**Calculated electron affinity and surface energy of films that contain bismuth**

This table collects our r2SCAN results for the electron affinity and surface energy of 7 films that contain bismuth. We run all calculations in the unnamed code.

\begin{tabular}{lrrrr}
\hline
crystal & crystal structure & film & electron affinity (eV) & surface energy (J/m²) \\
\hline
BiVO4(101) & I4\_1/a & 14.0 Å & 3.6 & 0.4 \\
BiAsSe(110) & Pnma & 5.2 Å & 3.2 & 0.3 \\
K2ZnCdBi2(11-20) & P-6m2 & 7.2 Å & 3.4 & 0.4 \\
ZrCoBi(110) & half-Heusler & 6.6 Å & 3.9 & 1.6 \\
Cd2Ag3BiO6(010) & C2/m & 10.1 Å & 5.0 & 0.6 \\
NaBiO3(11-20) & R-3 & 5.6 Å & 5.5 & 0.8 \\
MgBi2O6(100) & P4\_2/mnm & 9.7 Å & 7.2 & 1.1 \\
\hline
\end{tabular}

We see electron affinity and surface energy move together in most rows: a crystal with a larger electron affinity usually has a higher surface energy. NaBiO3(11-20) and ZrCoBi(110) go against this tendency. The electron affinity of NaBiO3(11-20) is larger (5.5 eV against 3.9 eV), yet its surface energy is lower (0.8 J/m² against 1.6 J/m²). BiAsSe(110) gives the smallest electron affinity we find in this table, 3.2 eV, while MgBi2O6(100) gives the largest electron affinity, 7.2 eV. For the remaining crystals the mean electron affinity is 3.5 eV, while for the 4 that contain oxygen it is 5.3 eV.